# Minimum optical phonon frequency, maximum zone-centre phonon frequency without LO shift and lattice parameter a of crystals with the Heusler structure

This section reports calculated minimum optical phonon frequency, maximum zone-centre phonon frequency without LO shift and lattice parameter a for 9 crystals with the Heusler structure. All values come from LDA calculations carried out in the unnamed code.

| crystal | min. optical phonon at Γ (cm⁻¹) | max. phonon at Γ, no LO shift (cm⁻¹) | a (Å) |
|---|---|---|---|
| MnAlCo2 | 252.5 | 365.88 | 5.56 |
| AlFe2Mo | 209.6 | 360.66 | 5.73 |
| AlCo2Mo | 165.8 | 336.19 | 5.76 |
| AlOs2Mo | 181.1 | 320.50 | 6.06 |
| AlRu2Mo | 152.7 | 320.06 | 6.02 |
| AlNi2Mo | 143.6 | 313.61 | 5.79 |
| Mg2AgAu | 81.4 | 265.04 | 6.44 |
| Ca2AgAu | 57.8 | 213.12 | 7.07 |
| Cd2AgAu | 89.8 | 138.35 | 6.54 |

The lattice parameter a and the maximum zone-centre phonon frequency without LO shift broadly move in opposite directions: entries whose lattice parameter a is larger mostly have a maximum zone-centre phonon frequency without LO shift that is lower. One departure from the trend involves AlOs2Mo and AlNi2Mo. The lattice parameter a is 6.06 Å for AlOs2Mo and 5.79 Å for AlNi2Mo, whereas the maximum zone-centre phonon frequency without LO shift is 320.50 cm⁻¹ and 313.61 cm⁻¹ respectively, so the maximum zone-centre phonon frequency without LO shift of AlOs2Mo is higher despite its larger lattice parameter a.